## A comparison of density of states near the Fermi level, formation energy and density across crystals that contain arsenic

The following table gives calculated values of density of states near the Fermi level, formation energy and density for 9 crystals that contain arsenic. All values were obtained with LDA in CP2K.

```
crystal    structure  DOS within 0.2 eV of the Fermi level (states/eV per atom)  formation energy (eV/atom)  density (g/cm³)
MoAs       NiAs type                                                       0.50                       -0.25             9.14
MoAs        P6_3/mmc                                                       0.47                       -0.27             9.13
Ni2AsP         P-6m2                                                       0.48                       -0.37             7.32
GaCuAsCl         R3m                                                       0.25                       -0.18             5.87
GaInSbAs         R3m                                                       0.10                       -0.11             5.71
GaBAsP           R3m                                                       0.07                        0.01             4.71
Al4SbAsN2       P3m1                                                       0.21                       -0.68             4.39
MgSiAs2         P3m1                                                       0.25                       -0.11             3.58
AlB3As2N2       Imm2                                                       0.04                       -0.13             3.39
```

Of the crystals listed, MoAs (NiAs type) has the highest density of states near the Fermi level, at 0.50 states/eV per atom, and AlB3As2N2 the lowest density of states near the Fermi level, at 0.04 states/eV per atom. Crystals with a higher density of states near the Fermi level tend, on the whole, to have a higher density as well. MgSiAs2 departs from this trend. Its density of states near the Fermi level is higher than that of GaInSbAs (0.25 states/eV per atom against 0.10 states/eV per atom), yet its density is lower (3.58 g/cm³ against 5.71 g/cm³). Separating out the 3 crystals that contain gallium gives a mean density of states near the Fermi level of 0.14 states/eV per atom for this group and 0.33 states/eV per atom for the others.